Table: volume per atom and density for crystals that contain tin

The table below lists the volume per atom and density of 9 crystals that contain tin, which I calculated with PET-MAD-S 1.6 in UPET.

```
crystal       structure  volume per atom (Å³)  density (g/cm³)
Sn3PbF12         P4/mmm                21.780             3.77
GeSnO4               C2                18.722             3.77
ZnCdCu4Sn2S8         C2                20.541             4.68
GaSnSbS4          I-4m2                22.230             4.68
MgCdSn2PbS5        Amm2                23.218             5.30
Ge3Sn5Pb2            Cm                32.756             6.21
Ge3Sn3N8             C2                13.071             6.23
CdCu2Sn           P-6m2                18.353             8.10
In4Ag5Sn             Cm                21.421             8.66
```

Ge3Sn5Pb2 and Ge3Sn3N8 have nearly the same density (6.21 g/cm³ and 6.23 g/cm³), but their volume per atom differs clearly: 32.756 Å³ against 13.071 Å³. A plot of volume per atom against density for these crystals would show no clear trend. To get the density, I divide the mean atomic mass (in u) by the volume per atom (in Å³) and multiply by 1.6605, which gives g/cm³.